## Mean nearest-neighbour distance and formation energy, crystals that contain tantalum

For 8 crystals that contain tantalum, mean nearest-neighbour distance and formation energy as calculated with SevenNet-l3i5 using SevenNet 0.13.0.

```
crystal    structure  mean nearest-neighbour distance (Å)  formation energy (eV/atom)
TaW2            Fmmm                                 2.74                      -0.099
TiTaV2C4        P2/m                                 2.12                      -0.630
TaNbO5          I4mm                                 1.92                      -2.573
TaAsP           P2/m                                 2.53                      -0.543
Sr2TaAlO6        R-3                                 2.11                      -3.075
TaGaGeC          R3m                                 2.12                       0.137
Ta9FeCoS6        P-6                                 2.46                      -0.758
LiTa2AgO6        R32                                 2.05                      -2.324
```

Mostly, a crystal with a higher formation energy also has a larger mean nearest-neighbour distance. An exception is TaGaGeC: its formation energy is higher than that of TaAsP (0.137 eV/atom against -0.543 eV/atom), yet its mean nearest-neighbour distance is smaller (2.12 Å against 2.53 Å).